Calculated values of formation energy and net spin moment per atom across crystals of space group Pc that contain fluorine

The data set covers 10 crystals of space group Pc that contain fluorine. For each of them the formation energy and net spin moment per atom were calculated in VASP with PBE+U, and the results are listed in the table.

```
crystal   formation energy (eV/atom)  net moment per atom (μB)
FeNiO2F2                       -1.74                       0.0
SrMn2F10                       -2.89                       0.5
LiFe2OF5                       -2.59                       0.0
Mn2OF5                         -2.44                       0.9
Mn2FeF10                       -2.57                       0.9
SrVFeF10                       -3.01                       0.0
V2NiO3F3                       -2.50                       0.6
LiFeAgF4                       -2.32                       0.0
Fe4OF7                         -2.45                       0.0
V3O5F                          -2.61                       0.4
```

Among the crystals listed, the highest formation energy belongs to FeNiO2F2 (-1.74 eV/atom) and the lowest formation energy to SrVFeF10 (-3.01 eV/atom). No clear trend connects the formation energy with the net spin moment per atom here. The 6 crystals that contain oxygen have a mean formation energy of -2.39 eV/atom, compared with -2.70 eV/atom for the rest. Although the formation energy of LiFe2OF5 is close to that of V3O5F, at -2.59 eV/atom compared with -2.61 eV/atom, the two crystals have clearly different net spin moments per atom, 0.0 μB for LiFe2OF5 and 0.4 μB for V3O5F.

Whether every crystal in this set can be made is not something these calculations reveal, and some of the structures exist only on paper.